Calculations with revPBE in SIESTA yield the mean nearest-neighbour distance and density of states near the Fermi level for 8 films that contain tin. These values make up the table.

| crystal | crystal structure | film | mean nearest-neighbour distance (Å) | DOS within 0.2 eV of the Fermi level (states/eV per atom) |
|---|---|---|---|---|
| SnSb(0001) | – | 7 Å, Sn at the surface | 2.9428 | 0.816 |
| AuSn4(001) | Ccce | 13.3 Å | 2.8861 | 0.575 |
| Pt3SnSb2(10-10) | – | 11 Å, Sn at the surface | 2.7683 | 0.485 |
| PdSn4(110) | Ccce | 8.6 Å | 2.7789 | 0.453 |
| Y2AlSi2Sn(010) | C2/m | 8.3 Å | 2.7584 | 0.443 |
| Cu2AgSn(010) | P2_1/m | 6.7 Å | 2.7229 | 0.319 |
| Ti3Sn3Se2O10(010) | – | 10 Å, Se at the surface | 2.0723 | 0.181 |
| Ti3Sn3S2O10(010) | – | 10 Å, S at the surface | 2.0556 | 0.127 |

The mean nearest-neighbour distance ranges from 2.0556 Å for Ti3Sn3S2O10(010) to 2.9428 Å for SnSb(0001). Crystals with a higher density of states near the Fermi level tend to have a larger mean nearest-neighbour distance as well. Pt3SnSb2(10-10) and PdSn4(110) form an exception. The density of states near the Fermi level of Pt3SnSb2(10-10) (0.485 states/eV per atom) is higher than that of PdSn4(110) (0.453 states/eV per atom). Even so, the mean nearest-neighbour distance of Pt3SnSb2(10-10) (2.7683 Å) is smaller than that of PdSn4(110) (2.7789 Å).